The minimum direct gap and formation energy given here for 7 crystals that contain selenium came from r2SCAN+D3(BJ) calculations run in GPAW 26.7.0. No calculation was needed for the mean atomic mass, which followed from the formula.

| crystal | structure | minimum direct gap (eV) | mean atomic mass (u) | formation energy (eV/atom) |
|---|---|---|---|---|
| Mo2SeS3 | P-3m1 | 0.984 | 61.2 | -0.987 |
| MoSnSeS3 | P3m1 | 1.198 | 65.0 | -0.530 |
| In4Se3S | Pm | 0.906 | 91.0 | -0.691 |
| W2Se3S | P-6m2 | 0.765 | 106.1 | -0.715 |
| TaInSe2S2 | Pm | 0.557 | 86.3 | -0.835 |
| Pt3SnSe8 | C2/m | 0.698 | 111.3 | -0.452 |
| Sb4Se3S3 | Pm | 1.196 | 82.0 | -0.333 |

The minimum direct gap ranged from 0.557 eV for TaInSe2S2 to 1.198 eV for MoSnSeS3. In most pairs of crystals, the one with the larger minimum direct gap had the lower mean atomic mass. Not every pair followed it. W2Se3S had a larger minimum direct gap than TaInSe2S2 (0.765 eV against 0.557 eV), but a mean atomic mass of 106.1 u, which was higher than the 86.3 u of TaInSe2S2.